### Crystals that contain iridium and their Drude plasma energy, formation energy and basal-plane product of resistivity and mean free path

This table gives Drude plasma energy, formation energy and basal-plane product of resistivity and mean free path for 10 crystals that contain iridium. The values are not measured. They were calculated with r2SCAN, using the unnamed plane-wave code.

```
crystal	Drude plasma energy (eV)	formation energy (eV/atom)	basal-plane product of resistivity and mean free path (×10⁻¹⁶ Ω m²)
PtRhIr2 (I4/mmm)	8.678	0.05	4.0
IrRu5 (R32)	8.029	-0.04	5.9
TiIr2W (P4/mmm)	6.540	-0.57	7.3
IrW (P4/mmm)	7.372	-0.29	7.6
Ga4CuIr (I422)	5.848	-0.22	9.7
Ta2IrW (P4/mmm)	5.065	-0.36	10.1
In2CuIr (P4/mmm)	4.841	-0.01	12.0
Zr2Ir (I4/mcm)	3.356	-0.74	15.5
CuPt4Ir (I422)	3.534	0.25	17.8
AlGaIr2 (P4/mmm)	4.614	-0.73	19.5
```

The table shows a tendency for the basal-plane product of resistivity and mean free path to decrease as the Drude plasma energy increases. Some crystals do not fit this tendency. The tendency does not hold for AlGaIr2 and Zr2Ir. For AlGaIr2, the Drude plasma energy is 4.614 eV and the basal-plane product of resistivity and mean free path is 19.5 ×10⁻¹⁶ Ω m². For Zr2Ir, they are 3.356 eV and 15.5 ×10⁻¹⁶ Ω m². So AlGaIr2 has the higher Drude plasma energy but the larger basal-plane product of resistivity and mean free path.